## Data set of maximum gap near the Fermi level and change in volume per atom for point defects in crystals that contain scandium

Here you will find calculated values of the maximum gap near the Fermi level and change in volume per atom for 14 point defects in crystals that contain scandium. The calculations were done with r2SCAN+D3(BJ)-ATM in the unnamed plane-wave code.

```
crystal,crystal structure,defect,max. gap near the Fermi level (eV),change in volume (%)
ScSbO4,I-4,"Cd-doped, cell of 48 atoms",3.4,-5.2
YSc4N5,C2/m,4% C,0.2,0.5
ScPtSb,half-Heusler,"Hf-doped, cell of 48 atoms",0.8,0.1
Sc2Se3,R-3,"Sn-doped, cell of 40 atoms",0.6,0.7
Sc7InN8,C2/m,6.25% C,0.6,0.8
ScN,rock salt,6.25% Ti,0.2,-1.4
Sc3GaN4,R-3m,"C-doped, cell of 32 atoms",0.7,0.8
Sc2Ge2O7,C2/m,"Sn-doped, cell of 33 atoms",4.7,1.8
ScPdSb,half-Heusler,"Sr-doped, cell of 24 atoms",0.4,3.1
Sc3InN4,P4/mmm,"Cd-doped, cell of 32 atoms",0.3,0.3
ScGa2N3,P6_3mc,6.25% Cd,2.2,1.5
Sc4In3N7,C2/m,"Sn-doped, cell of 28 atoms",1.8,-0.3
ScVO4,I4_1/a,"Ag-doped, cell of 24 atoms",1.1,0.5
Y3Sc4N7,R3m,11.1% Hf,0.4,-1.3
```

There is no clear connection between the change in volume per atom and the maximum gap near the Fermi level among these crystals. Among the crystals, 3 contain oxygen. Their mean maximum gap near the Fermi level is 3.1 eV, compared with 0.7 eV for the others.